# Crystals of space group P6_3/mmc: calculated volume per atom and density

The following table summarizes calculated volume per atom and density for 10 crystals of space group P6_3/mmc. The calculations employed rev-vdW-DF2 as implemented in CP2K. Values of the mean atomic mass follow from the formula of each crystal and are not calculation results.

| crystal | mean atomic mass (u) | volume per atom (Å³) | density (g/cm³) |
|---|---|---|---|
| LiNbS2 | 40.99 | 15.88 | 4.286 |
| Ti3Ga | 53.33 | 16.08 | 5.508 |
| MoS2 | 53.36 | 18.01 | 4.921 |
| TaS2 | 81.69 | 19.16 | 7.080 |
| MoSe2 | 84.63 | 20.90 | 6.725 |
| BaCuP | 77.28 | 23.73 | 5.407 |
| MoTe2 | 117.05 | 26.50 | 7.335 |
| KCuTe | 76.75 | 28.92 | 4.406 |
| KAuTe | 121.22 | 31.49 | 6.393 |
| PbS | 119.63 | 33.60 | 5.913 |

- A larger volume per atom is, for the most part, accompanied by a higher mean atomic mass.
- One departure from the trend concerns KCuTe and MoSe2: the volume per atom of KCuTe is larger (28.92 Å³ versus 20.90 Å³), yet its mean atomic mass (76.75 u) is lower than that of MoSe2 (84.63 u).
- Of all entries, PbS shows the largest volume per atom, 33.60 Å³, whereas the volume per atom of LiNbS2, 15.88 Å³, is the smallest.
- Averaged over the 3 crystals that contain tellurium, the volume per atom is 28.97 Å³. The other crystals average 21.05 Å³.